For this report I calculated the longitudinal speeds of sound of 11 crystals that contain arsenic, using PET-MAD-S 1.6 in UPET 0.3.1, and the results are gathered in the table below. The mean atomic mass is fixed by the formula, so it is not one of the calculated results.

| crystal | longitudinal speed of sound (km/s) | mean atomic mass (u) |
|---|---|---|
| InAs (Immm) | 3.9 | 94.87 |
| AlGa2InBiSbAs2 (Pm) | 4.0 | 95.23 |
| GaIn2As3 (P3m1) | 4.2 | 87.35 |
| TaAs2 (I4/mmm) | 4.8 | 110.26 |
| Be2SiSnSb2As2 (P1) | 4.9 | 69.77 |
| Ta4As3P (C2) | 4.9 | 122.44 |
| Al2Ga4SbAs3P2 (Cm) | 5.2 | 61.78 |
| CuAsN2 (P1) | 5.5 | 41.62 |
| Ca3AsF3 (Pm-3m) | 5.7 | 36.02 |
| Al6SbAs3P2 (Cm) | 5.9 | 47.53 |
| Al4SbAsP2 (Pmm2) | 6.0 | 45.82 |

The longitudinal speed of sound is highest for Al4SbAsP2, at 6.0 km/s, and lowest for InAs, at 3.9 km/s. On the whole, crystals with a higher longitudinal speed of sound have a lower mean atomic mass, although the pattern is not perfect. Ta4As3P goes against this. Its longitudinal speed of sound is higher than that of InAs (4.9 km/s against 3.9 km/s), yet its mean atomic mass is higher (122.44 u against 94.87 u).